Calculated density of states near the Fermi level and Fermi velocity of crystals that contain magnesium

The density of states near the Fermi level and Fermi velocity of 10 crystals that contain magnesium appear in the table that follows. They come from calculations with PBE, carried out in FLEUR. All geometries were taken from earlier relaxations with r2SCAN. The mean atomic mass is simply worked out from the formula, and so stands apart from the calculated values.

| crystal | structure | mean atomic mass (u) | DOS within 0.2 eV of the Fermi level (states/eV per atom) | mean Fermi velocity (×10⁵ m/s) |
|---|---|---|---|---|
| MgAuSn | half-Heusler | 113.33 | 0.341 | 10.0 |
| MgAu | P4/nmm | 110.64 | 0.352 | 9.3 |
| MgAg2Au | Heusler | 109.25 | 0.296 | 12.4 |
| MgInAg2 | Heusler | 88.72 | 0.208 | 14.0 |
| MgCdAg2 | Heusler | 88.11 | 0.266 | 13.7 |
| LaMg | CsCl type | 81.61 | 1.069 | 3.4 |
| MgAlAg2 | Heusler | 66.76 | 0.208 | 13.1 |
| MgAg | Cmcm | 66.09 | 0.304 | 11.6 |
| MgCu2 | I4/mmm | 50.47 | 0.334 | 9.9 |
| LiMg2Ag | Heusler | 40.86 | 0.339 | 10.4 |

The Fermi velocity and the density of states near the Fermi level broadly move in opposite directions: the crystals with a higher Fermi velocity are, for the most part, those with a lower density of states near the Fermi level. Compare MgAuSn with MgCu2: MgAuSn has the higher Fermi velocity, 10.0 ×10⁵ m/s as against 9.9 ×10⁵ m/s, and yet its density of states near the Fermi level (0.341 states/eV per atom) is higher than that of MgCu2 (0.334 states/eV per atom). The 6 crystals that contain silver have a mean density of states near the Fermi level of 0.270 states/eV per atom, while the others average 0.524 states/eV per atom.